For 10 point defects in crystals that contain yttrium, we calculated the maximum shift of a host atom, defect formation energy and outward shift of the neighbours. The calculations used SevenNet-l3i5+D3(BJ) and were carried out in SevenNet.

| crystal | crystal structure | defect | max. shift of a host atom (Å) | defect formation energy (eV) | mean outward shift of neighbours (Å) |
|---|---|---|---|---|---|
| LaYAl2O6 | R32 | Y-on-La antisite, cell of 40 atoms | 0.095 | 0.153 | −0.095 |
| La2LuY3O9 | P3m1 | O vacancy (site 8 of 9), cell of 44 atoms | 0.130 | 6.968 | −0.020 |
| Y3Sc4InN8 | Pmmm | N vacancy (next to 4 Sc and 2 Y), cell of 31 atoms | 0.139 | 3.685 | 0.102 |
| LaLuY2O6 | Pm | O vacancy (next to 2 La and 2 Y), cell of 29 atoms | 0.139 | 6.997 | −0.018 |
| YScInN3 | Pmmm | In vacancy (site 2 of 2), cell of 23 atoms | 0.139 | 4.886 | 0.096 |
| YSc3InN5 | Imm2 | Sc vacancy (site 2 of 3), cell of 29 atoms | 0.189 | 8.075 | 0.167 |
| La2LuYO6 | P3m1 | Lu-on-La antisite (site 1 of 2), cell of 30 atoms | 0.342 | −0.591 | −0.178 |
| LaYO3 | P3m1 | O vacancy (3-fold site), cell of 29 atoms | 0.415 | 6.680 | 0.047 |
| Y2Si2O7 | C2/m | Si vacancy, cell of 32 atoms | 0.582 | 15.664 | 0.123 |
| YGaSe3 | P3m1 | Se vacancy (next to 3 Ga), cell of 34 atoms | 0.952 | 2.821 | −0.143 |

At the top of the outward shift of the neighbours scale sits the Sc vacancy in YSc3InN5, with 0.167 Å. At the bottom sits the Lu-on-La antisite in La2LuYO6, with −0.178 Å. The outward shift of the neighbours and the defect formation energy mostly move together. A larger outward shift of the neighbours usually comes with a higher defect formation energy.

Compare the N vacancy in Y3Sc4InN8 with the O vacancy in La2LuY3O9. The outward shift of the neighbours is 0.102 Å for the N vacancy in Y3Sc4InN8 and −0.020 Å for the O vacancy in La2LuY3O9. The defect formation energy is 3.685 eV for the N vacancy in Y3Sc4InN8 and 6.968 eV for the O vacancy in La2LuY3O9. So the N vacancy in Y3Sc4InN8 has the larger outward shift of the neighbours but the lower defect formation energy. The mean outward shift of the neighbours comes to 0.122 Å for the 3 crystals that contain indium. It comes to −0.041 Å for all the others. The defects carry no charge. Their energies refer to atoms exchanged with the pure elements.